Overview of crystals of four elements with calculated maximum zone-centre phonon frequency without LO shift, volume per atom, elastic constant C13 and elastic constant C33

This table gives calculated values, not measured ones: the maximum zone-centre phonon frequency without LO shift, volume per atom, elastic constant C13 and elastic constant C33 of 14 crystals of four elements, obtained with MACE-MPA-0 in MACE 0.3.16.

```
crystal             max. phonon at Γ, no LO shift (cm⁻¹)  volume per atom (Å³)  C13 (GPa)  C33 (GPa)
Li2NbCuO4 (P-6m2)                                 669.83                 11.75         38         50
Mn4Te2SeS (R3m)                                   251.45                 28.66         23         63
RbLiSO4 (P6_3)                                   1115.41                 15.80         21         73
AlIn4As3P2 (R3m)                                  398.35                 27.04         38        114
Ni3Sn2IN (R3m)                                    477.50                 17.38         46        148
LiHf2BiO6 (R3)                                    749.94                 13.41         44        151
MgSi2GeN4 (I-4)                                   862.51                 11.70        137        173
GaB2As2P (P3m1)                                   512.45                 15.88         59        212
Nb3CoAgMo3 (R3)                                   209.06                 16.14        150        242
GaInNi2Cu2 (P-6m2)                                258.28                 13.67         57        254
NdAl2BO6 (R32)                                    876.64                 10.07         38        267
ZnCo3PdPt3 (P4mm)                                 222.18                 13.74        176        277
CsHf2InO6 (P4/mmm)                                718.74                 14.52         75        320
TiTa3Nb4C4 (P3m1)                                 591.17                 13.88        146        415
```

RbLiSO4 marks the lower end of the elastic constant C13 values with 21 GPa, and ZnCo3PdPt3 the upper end with 176 GPa. Ranking the crystals by elastic constant C33 and by elastic constant C13 gives broadly similar orders, with a higher elastic constant C33 usually meaning a higher elastic constant C13. The tendency does not hold between NdAl2BO6 and MgSi2GeN4: the elastic constant C33 is 267 GPa for NdAl2BO6 and 173 GPa for MgSi2GeN4, but the elastic constant C13 is 38 GPa for NdAl2BO6 and 137 GPa for MgSi2GeN4, so NdAl2BO6 has the lower elastic constant C13. A further exception is CsHf2InO6. Compared with Nb3CoAgMo3, it shows a higher elastic constant C33 (320 GPa versus 242 GPa) but an elastic constant C13 that is lower (75 GPa versus 150 GPa). Among the 3 crystals that contain lithium, the mean elastic constant C13 is 34 GPa, against 86 GPa for all other entries.